What follows are the calculated lattice parameter a and band gap of 6 crystals of space group P-4m2 that contain phosphorus. The method was r2SCAN+D3(BJ), and the program was VASP. The mean atomic mass is not a computed result. It follows directly from each formula.

```
crystal     a (Å)  mean atomic mass (u)  band gap (eV)
InBP2       3.562                  46.9            0.4
In2AsP      4.227                  83.9            0.6
AlInP2      3.996                  50.9            1.9
Ga2AsP      3.917                  61.3            1.5
AlGa3P4     3.845                  45.0            1.9
Al3GaSb2P2  4.101                  57.0            1.0
```

Crystals with a larger lattice parameter a tend to have a higher mean atomic mass as well. Compare AlInP2 with Ga2AsP. The lattice parameter a is 3.996 Å for AlInP2 and 3.917 Å for Ga2AsP. The mean atomic mass is 50.9 u for AlInP2 and 61.3 u for Ga2AsP. So AlInP2 has the larger lattice parameter a but the lower mean atomic mass. The lattice parameter a spans a range from 3.562 Å for InBP2 to 4.227 Å for In2AsP.